### Worked example: maximum zone-centre phonon frequency without LO shift, Poisson's ratio and elastic constant C33 of crystals of space group P-3m1

We start from 14 crystals of space group P-3m1. For each of them the table gives the maximum zone-centre phonon frequency without LO shift, Poisson's ratio and elastic constant C33, calculated at the PET-OMat-S level with UPET 0.3.1.

```
crystal    max. phonon at Γ, no LO shift (cm⁻¹)  Poisson's ratio  C33 (GPa)
Nb2N3                                    1057.3           0.2629     681.94
CrMoN2                                    599.7           0.2232     653.30
Nb2SiN3                                   702.6           0.2715     536.45
HfTa5C6                                   675.2           0.2442     495.63
Co3Ni2                                    286.6           0.2704     335.45
MnCrP2                                    402.6           0.2621     305.41
HfTaAlC                                   640.1           0.2264     275.29
MnCo6                                     273.7           0.0854     262.30
HfNbAlC                                   617.2           0.2161     255.22
CoIr2Si6                                  360.3           0.3805     220.67
Y2O3                                      485.4           0.3692     163.35
MgZn2Se2S                                 285.2           0.2715     120.44
NiAgSn2                                   208.7           0.3312     111.64
MgPb2S3                                   262.1           0.2799     103.76
```

Crystals with a higher elastic constant C33 mostly have a higher maximum zone-centre phonon frequency without LO shift as well, although this is a tendency rather than a strict rule. Compare Co3Ni2 with HfNbAlC. Although Co3Ni2 has the higher elastic constant C33 of the two (335.45 GPa against 255.22 GPa), its maximum zone-centre phonon frequency without LO shift of 286.6 cm⁻¹ is lower than the 617.2 cm⁻¹ of HfNbAlC.

Another case that goes against the trend involves MnCo6 and Y2O3. Although the elastic constant C33 of MnCo6 (262.30 GPa) is higher than that of Y2O3 (163.35 GPa), the maximum zone-centre phonon frequency without LO shift of MnCo6 (273.7 cm⁻¹) is lower than that of Y2O3 (485.4 cm⁻¹). If we take only the 3 crystals that contain nitrogen, we find a mean elastic constant C33 of 623.90 GPa, compared with 240.83 GPa for all others. The elastic constant C33 ranges from 103.76 GPa for MgPb2S3 to 681.94 GPa for Nb2N3.